Using UPET at the PET-OMat-S level, we calculated the maximum shift of a host atom and defect formation energy of 8 point defects in crystals that contain cobalt. The table summarizes the results.

\begin{tabular}{lrrrr}
\hline
crystal & crystal structure & defect & max. shift of a host atom (Å) & defect formation energy (eV) \\
\hline
LiScCoH5 & P4/nmm & Co-on-Li antisite, cell of 32 atoms & 0.48 & 2.6 \\
CoCu5 & R-3m & Co vacancy, cell of 23 atoms & 0.26 & 2.6 \\
Co2SiGe & P2\_1 & Si-on-Co antisite (next to 6 Co, 3 Ge and 4 Si), cell of 32 atoms & 0.20 & 3.0 \\
CoGe & P2\_13 & Ge-on-Co antisite, cell of 32 atoms & 0.18 & 3.4 \\
Co5Pd & Cm & Co vacancy (site 4 of 5), cell of 35 atoms & 0.10 & 1.8 \\
AlCo & CsCl type & Co vacancy, cell of 31 atoms & 0.06 & 1.4 \\
FeCoNi & P3m1 & Ni-on-Fe antisite, +1.5\% biaxial strain in the (0001) plane, cell of 27 atoms & 0.02 & -0.2 \\
FeCo8Ni3 & P-31m & Fe-on-Ni antisite (site 1 of 2), cell of 36 atoms & 0.01 & -0.1 \\
\hline
\end{tabular}

The largest maximum shift of a host atom belongs to the Co-on-Li antisite in LiScCoH5 (0.48 Å), the smallest to the Fe-on-Ni antisite in FeCo8Ni3 (0.01 Å). A larger maximum shift of a host atom mostly goes with a higher defect formation energy. The Co-on-Li antisite in LiScCoH5 departs from this trend: its maximum shift of a host atom of 0.48 Å exceeds the 0.18 Å of the Ge-on-Co antisite in CoGe, yet its defect formation energy of 2.6 eV is lower than the 3.4 eV of the Ge-on-Co antisite in CoGe. Defect energies are referenced to the pure elements as reservoirs for exchanged atoms, and all defects are neutral.